Worked example with crystals of space group P6_3/mmc and their density, volume per atom and density of states near the Fermi level

We calculated the density, volume per atom and density of states near the Fermi level for 11 crystals of space group P6_3/mmc and collected the results in the table below. The method was PBE, and the program was CP2K. We did not calculate the mean atomic mass. It came straight from the formula of each crystal. PBE usually gives volumes slightly larger than measured ones, so the densities came out slightly too low.

| crystal | density (g/cm³) | mean atomic mass (u) | volume per atom (Å³) | DOS within 0.2 eV of the Fermi level (states/eV per atom) |
|---|---|---|---|---|
| CsCoCl3 | 3.477 | 59.64 | 28.5 | 0.70 |
| Sc3Cd | 4.448 | 61.82 | 23.1 | 1.48 |
| InSiB | 4.763 | 51.24 | 17.9 | 0.24 |
| ZrC | 5.512 | 51.62 | 15.5 | 0.10 |
| ScZn3 | 6.006 | 60.27 | 16.7 | 0.50 |
| Ti2CdC | 6.022 | 55.04 | 15.2 | 0.62 |
| Zr3C2 | 6.152 | 59.54 | 16.1 | 0.22 |
| CrN | 6.767 | 33.00 | 8.1 | 0.72 |
| VCoGe | 7.998 | 60.84 | 12.6 | 1.10 |
| MoN | 8.976 | 54.98 | 10.2 | 0.39 |
| WN | 16.152 | 98.92 | 10.2 | 0.31 |

The largest volume per atom in the table belonged to CsCoCl3, with 28.5 Å³, and the smallest to CrN, with 8.1 Å³. When we sorted the crystals by volume per atom, the density mostly went the other way: where the volume per atom was larger, the density was usually lower. The trend did not hold for every pair. MoN had the larger volume per atom (10.2 Å³ against 8.1 Å³), yet its density (8.976 g/cm³) was higher than that of CrN (6.767 g/cm³). MoN turned out denser than CrN even though its volume per atom was larger. This was because the mean atomic mass of MoN was 54.98 u, compared with 33.00 u for CrN. Since density equals mean atomic mass over volume per atom, the higher mass outweighed the larger volume. Averaged over the 3 crystals that contain nitrogen, the volume per atom was 9.5 Å³. Averaged over the others, it was 18.2 Å³.